This table contains calculated volume per atom, Debye temperature and elastic constant C13 for 7 crystals of space group P3m1. Method: MACE-MPA-0. Code: MACE 0.3.16.

```
crystal      volume per atom (Å³)  elastic Debye temperature (K)  C13 (GPa)
CaZn2SbAs                   23.88                         234.01       30.1
Mg2Cd4Se3S3                 27.23                         211.45       31.4
Cu3Au3Sn5Sb                 21.75                         162.47       51.5
Mg4SiGeO8                   11.12                         602.44       58.1
Ge2SnC3                     13.98                         467.56       67.6
CoNiPtSi6                   14.24                         345.21      138.1
ZrHfSnO6                    11.16                         512.38      208.4
```

Crystals with a higher Debye temperature tend to have a smaller volume per atom. Counter to this, CaZn2SbAs combines a higher Debye temperature than Cu3Au3Sn5Sb (234.01 K against 162.47 K) with a larger volume per atom (23.88 Å³ against 21.75 Å³). No crystal in the table exceeds Mg2Cd4Se3S3 in volume per atom (27.23 Å³), and none falls below Mg4SiGeO8 (11.12 Å³).